## Formation energy, lattice parameter a and minimum optical phonon frequency across crystals of space group F-43m

For 9 crystals of space group F-43m, formation energy, lattice parameter a and minimum optical phonon frequency were calculated with LDA using GPAW. The results are tabulated below.

| crystal | formation energy (eV/atom) | a (Å) | min. optical phonon at Γ (cm⁻¹) |
|---|---|---|---|
| TaNbW2 | -0.08 | 6.36 | 166 |
| TaNbRuW | -0.11 | 6.28 | 149 |
| TiTaRuW | -0.14 | 6.20 | 162 |
| Fe2CoGe | -0.20 | 5.58 | 224 |
| NbMnAlCo | -0.38 | 5.83 | 221 |
| TaMnAlCo | -0.43 | 5.83 | 206 |
| Li2AgSn | -0.43 | 6.39 | 133 |
| LiAgPtSn | -0.45 | 6.33 | 129 |
| LiMgPdSn | -0.64 | 6.35 | 134 |

The highest minimum optical phonon frequency is found for Fe2CoGe and the lowest minimum optical phonon frequency for LiAgPtSn, at 224 cm⁻¹ and 129 cm⁻¹. Crystals with a higher minimum optical phonon frequency mostly have a smaller lattice parameter a. An exception: the minimum optical phonon frequency of TaNbW2 is higher than that of TaNbRuW (166 cm⁻¹ against 149 cm⁻¹), whereas its lattice parameter a is larger (6.36 Å against 6.28 Å). Of the crystals listed, 3 contain cobalt. Their mean minimum optical phonon frequency is 217 cm⁻¹, compared with 146 cm⁻¹ for the others.